Listed below are 8 films with (001) faces. Their density of states near the Fermi level and work function were calculated in VASP with r2SCAN. Prior structure relaxation: PBEsol.

```
crystal         crystal structure                    film  DOS within 0.2 eV of the Fermi level (states/eV per atom)  work function (eV)
Ti2Zn(001)                 I4/mmm                  21.4 Å                                                        1.1                3.98
W2Mo(001)                  I4/mmm                   4.7 Å                                                        2.0                4.06
Hf2Au(001)                 I4/mmm                  11.6 Å                                                        1.4                4.14
TiAl2(001)                   Cmcm                   5.6 Å                                                        0.6                4.22
Ta3Si2Ge4(001)                 C2                   6.7 Å                                                        0.8                4.31
CoCu2(001)                 I4/mmm                   5.5 Å                                                        0.7                4.68
VNi2(001)                    Immm                   3.8 Å                                                        1.8                4.99
Rh(001)                         –  9 Å, Rh at the surface                                                        1.4                5.12
```

In this table, work function does not follow density of states near the Fermi level in any clear way. The largest work function belongs to Rh(001) at 5.12 eV, the smallest work function to Ti2Zn(001) at 3.98 eV.